### Gap between filled and empty levels, maximum atomic spin moment and outward shift of the neighbours of fluorine vacancies

The gap between filled and empty levels, maximum atomic spin moment and outward shift of the neighbours of 10 fluorine vacancies are given in the table. All of them were obtained from calculations with PBEsol in VASP.

| crystal | crystal structure | defect | gap between filled and empty levels (eV) | max. spin moment of an atom (μB) | mean outward shift of neighbours (Å) |
|---|---|---|---|---|---|
| Mg3FeF8 | Cmmm | F vacancy (site 3 of 3), cell of 23 atoms | 0.02 | 3.57 | -0.047 |
| ScF3 | ReO3 type | F vacancy, cell of 31 atoms | 0.34 | 0.21 | -0.032 |
| Cs2SiF6 | Fm-3m | F vacancy, cell of 35 atoms | 1.37 | 0.20 | -0.029 |
| PbF2 | Pnma | F vacancy (3-fold site), cell of 23 atoms | 0.22 | 0.15 | -0.062 |
| ZrHfN2F2 | P-4m2 | F vacancy, cell of 23 atoms | 0.28 | 0.11 | -0.037 |
| BaF2 | fluorite | F vacancy, cell of 23 atoms | 0.40 | 0.05 | 0.022 |
| CaF2 | fluorite | F vacancy, cell of 47 atoms | 0.88 | 0.04 | 0.030 |
| Sr3CaHF7 | Amm2 | F vacancy (site 2 of 5), cell of 23 atoms | 0.89 | 0.04 | 0.001 |
| KMgF3 | cubic perovskite | F vacancy, cell of 34 atoms | 0.92 | 0.04 | 0.006 |
| KF | rock salt | F vacancy, cell of 31 atoms | 0.34 | 0.02 | 0.081 |

On the whole, the outward shift of the neighbours goes down as the maximum atomic spin moment goes up: where the maximum atomic spin moment is larger, the outward shift of the neighbours is mostly smaller. Compare the F vacancy in ScF3 with the F vacancy in PbF2: the maximum atomic spin moment is 0.21 μB for the F vacancy in ScF3 and 0.15 μB for the F vacancy in PbF2, so the F vacancy in ScF3 has the larger maximum atomic spin moment. Even so, its outward shift of the neighbours of -0.032 Å is larger than the -0.062 Å of the F vacancy in PbF2. The outward shift of the neighbours ranges from -0.062 Å for the F vacancy in PbF2 up to 0.081 Å for the F vacancy in KF.